### Results for crystals that contain sulfur: densities of states near the Fermi level

The densities of states near the Fermi level in the following table are calculated values. They were obtained with PBE+rVV10L in VASP 6.6.1 for 9 crystals that contain sulfur. The crystal structures were relaxed beforehand with PBE, a different method from the one used for these calculations. You do not need a calculation for the mean atomic mass: it is determined by the formula alone.

| crystal | mean atomic mass (u) | DOS within 0.2 eV of the Fermi level (states/eV per atom) |
|---|---|---|
| MgCu2SnS4 (P-3m1) | 49.79 | 0.65 |
| TiS (NiAs type) | 39.96 | 0.62 |
| Ni3SnPbS2 (R-3m) | 80.87 | 0.52 |
| Hf2SN (P4/mmm) | 100.76 | 0.51 |
| MgHfCu2S4 (P-3m1) | 57.27 | 0.48 |
| MgCu2SiS4 (P-3m1) | 38.47 | 0.42 |
| Au2As2TeSe2S3 (Cm) | 92.55 | 0.37 |
| Ag2As2TeSe2S3 (Cm) | 74.73 | 0.31 |
| Cu2As2TeSe2S3 (Cm) | 65.87 | 0.30 |

The density of states near the Fermi level ranges from 0.30 states/eV per atom for Cu2As2TeSe2S3 to 0.65 states/eV per atom for MgCu2SnS4. The mean atomic mass does not follow the density of states near the Fermi level in any clear way here. If you split the table into the 3 crystals that contain selenium and the rest, the mean density of states near the Fermi level is 0.33 states/eV per atom for the first group and 0.53 states/eV per atom for the second.